For 7 crystals with the hcp structure, we calculated the product of resistivity and mean free path and Drude plasma energy with LDA, using SIESTA 5.4.2, and the results are collected in the table below. The crystal structures used here had been relaxed beforehand with a different method, PBEsol.

| crystal | resistivity × mean free path (×10⁻¹⁶ Ω m²) | Drude plasma energy (eV) |
|---|---|---|
| Ru | 4.6 | 8.954 |
| Os | 5.4 | 8.657 |
| Zn | 9.4 | 8.547 |
| Li | 9.7 | 6.462 |
| Tl | 10.7 | 7.835 |
| Zr | 12.4 | 4.191 |
| Na | 13.9 | 6.205 |

In general, the product of resistivity and mean free path is smaller where the Drude plasma energy is higher, although the trend is not strict. Compare Tl with Li. The Drude plasma energy is higher for Tl (7.835 eV against 6.462 eV), but the product of resistivity and mean free path of Tl is larger (10.7 ×10⁻¹⁶ Ω m² against 9.7 ×10⁻¹⁶ Ω m²). With an almost equal Drude plasma energy, 8.657 eV for Os and 8.547 eV for Zn, the two crystals still differ clearly in their product of resistivity and mean free path: 5.4 ×10⁻¹⁶ Ω m² against 9.4 ×10⁻¹⁶ Ω m².